Here we turn to 9 films with (100) faces. Their density of states near the Fermi level and net spin moment per atom, as calculated with PBE in VASP 6.6.1, are listed in the table that follows.

\begin{tabular}{lrrrr}
\hline
crystal & crystal structure & film & DOS within 0.2 eV of the Fermi level (states/eV per atom) & net moment per atom (μB) \\
\hline
MnMo(100) & Cmmm & 6.2 Å & 1.324 & 1.217 \\
Co3Ag(100) & I4/mmm & 3.7 Å & 1.117 & 1.290 \\
Fe3C(100) & – & 8 Å, Fe at the surface & 0.915 & 1.562 \\
SrFe2As2(100) & I4/mmm & 6.0 Å & 0.888 & 0.875 \\
Na2Fe2SnAs(100) & – & 8 Å, Sn at the surface & 0.882 & 0.597 \\
CaCo2As2(100) & I4/mmm & 4.0 Å & 0.791 & 0.004 \\
Co2PdRuSi4(100) & – & 9 Å, Pd at the surface & 0.627 & 0.135 \\
Mn2AlB2(100) & Cmmm & 8.7 Å & 0.529 & 0.583 \\
VMnO4(100) & Cmmm & 6.4 Å & 0.284 & 0.666 \\
\hline
\end{tabular}

We can see a general tendency here: where the density of states near the Fermi level is higher, the net spin moment per atom is mostly larger as well. CaCo2As2(100) is one case that doesn't fit. Its density of states near the Fermi level of 0.791 states/eV per atom is higher than the 0.284 states/eV per atom of VMnO4(100). Its net spin moment per atom of 0.004 μB is smaller than the 0.666 μB of VMnO4(100). The net spin moment per atom ranges from 0.004 μB for CaCo2As2(100) up to 1.562 μB for Fe3C(100).